For 8 crystals with the bcc structure, the density, Fermi velocity, density of states near the Fermi level and lattice parameter a were calculated at the PBE+rVV10L level using VASP 6.6.1. The results are collected in the following table.

| crystal | density (g/cm³) | mean Fermi velocity (×10⁵ m/s) | DOS within 0.2 eV of the Fermi level (states/eV per atom) | a (Å) |
|---|---|---|---|---|
| Ag | 10.20 | 13.64 | 0.29 | 3.275 |
| Au | 18.53 | 13.84 | 0.29 | 3.280 |
| W | 19.02 | 7.98 | 0.45 | 3.178 |
| Mo | 10.17 | 7.88 | 0.63 | 3.152 |
| Pd | 11.64 | 4.66 | 1.31 | 3.120 |
| Ta | 16.56 | 5.94 | 1.34 | 3.311 |
| Nb | 8.48 | 5.49 | 1.55 | 3.314 |
| Ti | 4.67 | 3.00 | 2.27 | 3.241 |

At one end of the Fermi velocity range stands Au with 13.84 ×10⁵ m/s. At the other end stands Ti with 3.00 ×10⁵ m/s. The Fermi velocity and the density of states near the Fermi level tend to run in opposite directions: where the Fermi velocity is higher, the density of states near the Fermi level is usually lower. An exception: Ta has a higher Fermi velocity than Pd (5.94 ×10⁵ m/s and 4.66 ×10⁵ m/s), but the density of states near the Fermi level of Ta, 1.34 states/eV per atom, is higher than that of Pd, 1.31 states/eV per atom.